For 12 crystals that contain antimony, the Young's modulus and mean nearest-neighbour distance given here were computed at the AM05 level using SIESTA 5.4.2.

```
crystal       structure  Young's modulus (GPa)  mean nearest-neighbour distance (Å)
BaMg2Sb2          P-3m1                   64.2                               3.0190
LiLaCdSb2          Pmmm                   69.7                               2.9998
ScSb           P6_3/mmc                   31.3                               2.8735
InSb        zinc blende                   54.9                               2.8442
AlGaIn2Sb4        P-42m                   60.2                               2.7275
AlSb           wurtzite                   74.5                               2.6789
InCu2Sb           P-6m2                   82.6                               2.5910
NiSb          NiAs type                  146.4                               2.5680
BSb            wurtzite                  201.0                               2.2728
K2TaSbO6          Fm-3m                  295.0                               2.1547
TaAg2SbO6           R-3                  186.3                               2.0647
Li2TaSbO6           R-3                  239.7                               1.9843
```

Among the crystals listed, K2TaSbO6 has the highest Young's modulus, at 295.0 GPa, while ScSb has the lowest, at 31.3 GPa. Taken as a whole, the entries with a larger mean nearest-neighbour distance show a lower Young's modulus in most cases. A case that does not fit is the comparison of BaMg2Sb2 (mean nearest-neighbour distance 3.0190 Å, Young's modulus 64.2 GPa) with ScSb (mean nearest-neighbour distance 2.8735 Å, Young's modulus 31.3 GPa), where the larger mean nearest-neighbour distance is accompanied by a higher Young's modulus.